## Films that contain antimony: mean nearest-neighbour distance and surface energy

The table below lists the mean nearest-neighbour distance and surface energy of 10 films that contain antimony, calculated with PET-MAD-S 1.6 in UPET 0.3.1.

\begin{tabular}{lrrrr}
\hline
crystal & crystal structure & film & mean nearest-neighbour distance (Å) & surface energy (J/m²) \\
\hline
BiSb(001) & P2/m & 6.4 Å & 2.91 & 0.16 \\
Ge2BiSbTe5(010) & Cm & 9.1 Å & 2.82 & 0.22 \\
InAu3Sb2(001) & I4/mmm & 8.6 Å & 2.77 & 0.21 \\
AlIn2Sb3(010) & Imm2 & 13.6 Å & 2.73 & 0.45 \\
BaCdSbF(100) & P4/nmm & 7.0 Å & 2.69 & 0.59 \\
Al2Ga2InSb5(11-20) & R3m & 8.8 Å & 2.67 & 0.56 \\
AlSb(110) & zinc blende & 8.7 Å & 2.66 & 0.66 \\
GaAlSb2(010) & Cm & 8.8 Å & 2.65 & 0.62 \\
Al2GaSb3(11-20) & P3m1 & 6.6 Å & 2.65 & 0.65 \\
Ga5SbAs2P2(100) & Imm2 & 4.0 Å & 2.36 & 0.56 \\
\hline
\end{tabular}

As a rule, though with exceptions, a crystal whose mean nearest-neighbour distance is larger has a lower surface energy. Not every pair follows it, however. For AlSb(110) the mean nearest-neighbour distance is 2.66 Å and for Ga5SbAs2P2(100) it is 2.36 Å, so AlSb(110) has the larger mean nearest-neighbour distance, but its surface energy of 0.66 J/m² is higher than the 0.56 J/m² found for Ga5SbAs2P2(100). The 5 crystals that contain aluminium have a mean surface energy of 0.59 J/m², while the remaining ones average 0.35 J/m².